**Computed density of states near the Fermi level and work function for films with (100) faces**

For this sheet I ran LDA calculations in GPAW on 9 films with (100) faces. The table gives the resulting density of states near the Fermi level and work function. The geometries come from a prior relaxation with PBE.

| crystal | crystal structure | film | DOS within 0.2 eV of the Fermi level (states/eV per atom) | work function (eV) |
|---|---|---|---|---|
| In2BiSb(100) | – | 10 Å, Sb at the surface | 0.3 | 4.28 |
| Al4CuIr(100) | I422 | 6.1 Å | 0.4 | 4.48 |
| Pd2SiGe(100) | Pmn2_1 | 3.5 Å | 0.4 | 5.03 |
| NiGe(100) | Pnma | 8.1 Å | 0.6 | 4.87 |
| PdPtSiGe(100) | Pmn2_1 | 3.6 Å | 0.6 | 4.94 |
| TiSi(100) | Cmmm | 7.3 Å | 0.7 | 4.14 |
| TiGe2(100) | Fddd | 7.6 Å | 0.8 | 4.43 |
| TiPtSi2(100) | Pmn2_1 | 5.4 Å | 1.0 | 4.68 |
| TiTaSi4(100) | Amm2 | 3.6 Å | 1.0 | 4.84 |

- The work function is largest for Pd2SiGe(100), with 5.03 eV, and smallest for TiSi(100), with 4.14 eV.
- Sorting the crystals by density of states near the Fermi level does not bring their work function into any recognisable order.
- Split into two groups, the table gives a mean work function of 4.82 eV for the 4 crystals that contain germanium and 4.48 eV for all others.